# Calculated minimum direct gaps for crystals of two elements

We calculated the minimum direct gaps of 9 crystals of two elements with HSE06@PBE, using GPAW. The results are shown in the table below. These calculations did not relax the structures themselves. The structures had already been relaxed with r2SCAN. We should keep in mind that the mean atomic mass is not a calculated result. It is simply read off from the formula.

```
crystal    structure  mean atomic mass (u)  minimum direct gap (eV)
OsSb2           Pnnm                 144.6                     1.28
HfGe     zinc blende                 125.6                     0.62
CaI2            Pnnm                  98.0                     4.73
SiGe              Cm                  50.4                     1.59
Si2Ge           P3m1                  42.9                     1.86
SrO2          I4/mmm                  39.9                     4.88
Si7Ge           C2/m                  33.7                     1.19
MgS        rock salt                  28.2                     4.88
AlN         wurtzite                  20.5                     5.62
```

Comparing any two crystals in the table, the one with the larger minimum direct gap will usually have the lower mean atomic mass. This is a general pattern rather than a rule without exceptions. CaI2 does not follow this pattern. Its minimum direct gap of 4.73 eV is larger than the 1.19 eV of Si7Ge, yet its mean atomic mass, 98.0 u, is higher than that of Si7Ge (33.7 u). We can split the table into two groups. The 4 crystals that contain germanium have an average minimum direct gap of 1.31 eV, and the other crystals average 4.28 eV.